# Table of volume per atom and density for crystals of space group Imm2

The table lists volume per atom and density for 10 crystals of space group Imm2, calculated with PBE in SIESTA 5.4.2. Mean atomic masses come from the chemical formulas, not from the calculations.

| crystal | mean atomic mass (u) | volume per atom (Å³) | density (g/cm³) |
|---|---|---|---|
| MgCd4Te5 | 111 | 36.122 | 5.1 |
| In3As2P | 88 | 28.829 | 5.0 |
| HfMoP2 | 84 | 16.254 | 8.6 |
| Ta2NbCN2 | 82 | 11.798 | 11.6 |
| ZrHfNb3CN4 | 62 | 11.469 | 8.9 |
| Ga3AsP2 | 58 | 22.254 | 4.3 |
| Ga5AsP4 | 55 | 21.769 | 4.2 |
| Zn4SnO5 | 46 | 13.519 | 5.7 |
| VMoN2 | 44 | 9.470 | 7.7 |
| SiC | 20 | 11.198 | 3.0 |

The volume per atom ranges from 9.470 Å³ for VMoN2 to 36.122 Å³ for MgCd4Te5. A larger volume per atom generally goes with a higher mean atomic mass here, though not in every case. An exception: Ga5AsP4 has a larger volume per atom than Ta2NbCN2 (21.769 Å³ against 11.798 Å³), yet its mean atomic mass is lower (55 u against 82 u). Ga3AsP2 is another exception: its volume per atom is larger than that of HfMoP2 (22.254 Å³ against 16.254 Å³), yet its mean atomic mass, 58 u, is lower than the 84 u of HfMoP2. If the table is split, the 3 crystals that contain nitrogen come to a mean volume per atom of 10.912 Å³, the rest to 21.421 Å³.